The following 9 films that contain oxygen were calculated with BLYP. The program was SIESTA 5.4.2. The table shows their ionisation energy, band gap and electron affinity. The crystal structures had been relaxed beforehand with PBEsol.

```
crystal,crystal structure,film,ionisation energy (eV),band gap (eV),electron affinity (eV)
Li2NbBiO6(11-20),R-3,7.8 Å,6.80,0.994,5.81
Ag2O(111),Pn-3m,10.9 Å,4.79,0.479,4.31
TiO2(001),I4_1/amd,9.6 Å,5.71,1.450,4.26
ScInO3(11-20),R3c,5.4 Å,6.15,2.051,4.10
Ga2O3(0001),R-3c,6.7 Å,6.95,3.135,3.81
YTaO4(010),P2/c,5.4 Å,7.28,4.686,2.60
HfO2(110),I4_1/amd,5.6 Å,6.36,4.002,2.36
TaNO(010),P2_1/c,10.1 Å,2.82,0.717,2.10
LuYO3(11-20),P3m1,7.2 Å,3.99,2.967,1.03
```

Crystals with a larger band gap tend to have a higher ionisation energy as well. The rule is not strict. LuYO3(11-20) is an exception. Its band gap is larger than that of Li2NbBiO6(11-20) (2.967 eV against 0.994 eV). Yet its ionisation energy, 3.99 eV, is lower than that of Li2NbBiO6(11-20), 6.80 eV.